Computed density of states near the Fermi level and net spin moment per atom for films with (100) faces

Here we collect density of states near the Fermi level and net spin moment per atom of 13 films with (100) faces, each value calculated with PBE using SIESTA 5.4.2.

```
crystal,crystal structure,film,DOS within 0.2 eV of the Fermi level (states/eV per atom),net moment per atom (μB)
KMnP(100),P4/nmm,9.5 Å,0.59,0.770
FeNi3(100),I4/mmm,3.5 Å,1.26,1.287
Ni5Pt(100),Cmmm,7.2 Å,1.73,0.648
VO2(100),rutile,11.5 Å,0.44,0.332
ZrCoH3(100),Cmcm,7.1 Å,0.44,0.156
FeNi(100),C2/m,8.3 Å,1.04,1.711
AlCoNi3Pt(100),–,"13 Å, Al at the surface",1.15,0.571
FeNi2(100),I4/mmm,3.8 Å,1.21,1.497
LiLaVO4(100),P4/nmm,7.6 Å,0.32,0.143
FePd3(100),Pmmn,8.9 Å,0.80,1.034
Mn2SiGe(100),P2_1,13.8 Å,0.78,0.858
TiTaO4(100),I-4m2,7.9 Å,0.39,0.062
FeNiPt(100),Imm2,4.0 Å,1.07,1.467
```

Among these crystals, Ni5Pt(100) shows the highest density of states near the Fermi level (1.73 states/eV per atom), while LiLaVO4(100) shows the lowest (0.32 states/eV per atom). We see a general tendency for a higher density of states near the Fermi level to go with a larger net spin moment per atom. Not every pair follows the pattern. For Ni5Pt(100) and FeNi(100), the densities of states near the Fermi level are 1.73 states/eV per atom and 1.04 states/eV per atom, so Ni5Pt(100) has the higher density of states near the Fermi level, yet the net spin moments per atom are 0.648 μB and 1.711 μB, and the net spin moment per atom of Ni5Pt(100) is the smaller one. Averaged over the 6 crystals that contain nickel, the density of states near the Fermi level is 1.24 states/eV per atom, against 0.54 states/eV per atom for the rest.